### Crystals of space group R-3m compared by volume per atom and density

Below are 10 crystals of space group R-3m with their volume per atom and density, as calculated using SIESTA with PBE.

| crystal | volume per atom (Å³) | density (g/cm³) |
|---|---|---|
| CaTi4S8 | 21.454 | 2.91 |
| Mg2ZnCu3 | 14.842 | 5.68 |
| TiAl | 16.850 | 3.69 |
| Mg3ZnO4 | 9.883 | 4.25 |
| Hf3WC4 | 11.986 | 13.29 |
| ZrTi6N7 | 9.993 | 5.66 |
| SrLi2Ga | 24.486 | 2.90 |
| Ti4MoC5 | 10.234 | 5.64 |
| Cd6AgAu | 20.366 | 9.98 |
| MgIn3 | 25.719 | 5.95 |

Volume per atom ranges from 9.883 Å³ for Mg3ZnO4 up to 25.719 Å³ for MgIn3. In this set, knowing the volume per atom of a crystal says little about its density. Dividing the mean atomic mass (in u) by the volume per atom (in Å³) and multiplying by 1.6605 yields the density in g/cm³.